In a series of VASP calculations with optB86b-vdW, the density of states near the Fermi level, work function and maximum atomic spin moment were determined for 8 films with (010) faces, and the table summarizes the outcome. The structures used here were not relaxed in the present calculations but had previously been relaxed with PBEsol.

```
crystal       crystal structure                    film  DOS within 0.2 eV of the Fermi level (states/eV per atom)  work function (eV)  max. spin moment of an atom (μB)
FeCo(010)                     –  8 Å, Fe at the surface                                                      1.018                 5.1                               2.8
AlFeCo2(010)                  –  8 Å, Al at the surface                                                      0.960                 4.8                               2.3
Ti2CrN3(010)               Immm                   8.3 Å                                                      0.393                 3.6                               2.6
FeCo2Ru(010)                  –  8 Å, Ru at the surface                                                      1.361                 5.3                               2.5
CrMo(010)                  Cmmm                   6.4 Å                                                      1.164                 4.9                               1.0
NiCuRu(010)                Imm2                   9.0 Å                                                      1.425                 5.2                               0.6
MnFeCo2(010)                  –  8 Å, Mn at the surface                                                      1.044                 5.0                               3.2
Fe3Ni(010)                 Cmmm                   3.9 Å                                                      1.219                 5.0                               2.7
```

The work function and the density of states near the Fermi level broadly rise together: crystals whose work function is larger usually also have a higher density of states near the Fermi level. Not all crystals follow the trend, as FeCo(010) and CrMo(010) show. The work function is larger for FeCo(010) (5.1 eV versus 4.9 eV), but the density of states near the Fermi level of FeCo(010), 1.018 states/eV per atom, is lower than that of CrMo(010), 1.164 states/eV per atom.